Table of Poisson's ratio, volume per atom and minimum optical phonon frequency: crystals that contain tellurium

We ran PET-MAD-S 1.6 calculations in UPET for 16 crystals that contain tellurium, and the table shows the resulting Poisson's ratio, volume per atom and minimum optical phonon frequency.

```
crystal       structure  Poisson's ratio  volume per atom (Å³)  min. optical phonon at Γ (cm⁻¹)
Ge4Te3Se             Pm           0.2050                  27.0                               59
MgPbTeSe            R3m           0.2798                  27.8                               58
Zn5Te2Se3          Imm2           0.2829                  24.9                               50
MgHfCu2Te4          I-4           0.3988                  29.8                               45
HfSnTe2S2          Imma           0.2560                  27.6                               43
Ge5Te4S              Cm           0.2116                  26.7                               41
Zn5Te3Se2           R3m           0.2794                  26.2                               34
Zn3Cd2TeSe4        Imm2           0.3154                  26.2                               33
ZnCd5TeSe5           Cm           0.3412                  28.7                               32
Zn5CdTe5S          P3m1           0.3014                  28.0                               24
Cd5Te2SeS2          R3m           0.3475                  29.8                               23
HgTe           wurtzite           0.3416                  35.6                               22
Cd3Hg3Te4Se2       P3m1           0.3563                  33.3                               15
Hg4Te2SeS            Cm           0.3686                  31.6                               14
Mg6Te5Se           Cmmm           0.2237                  25.4                              −69
PtPb3TeSe3       P4/mmm           0.2874                  27.5                              −97
```

There is a general trend in the table for the volume per atom to be larger where the Poisson's ratio is higher. The trend does not hold for Zn5Te2Se3 and Ge4Te3Se. Zn5Te2Se3 has a higher Poisson's ratio than Ge4Te3Se (0.2829 and 0.2050). Its volume per atom of 24.9 Å³ is still smaller than the 27.0 Å³ of Ge4Te3Se.

Negative values in this phonon table are how the workflow reports imaginary frequencies. If one appears, the structure is not stable in the form given here.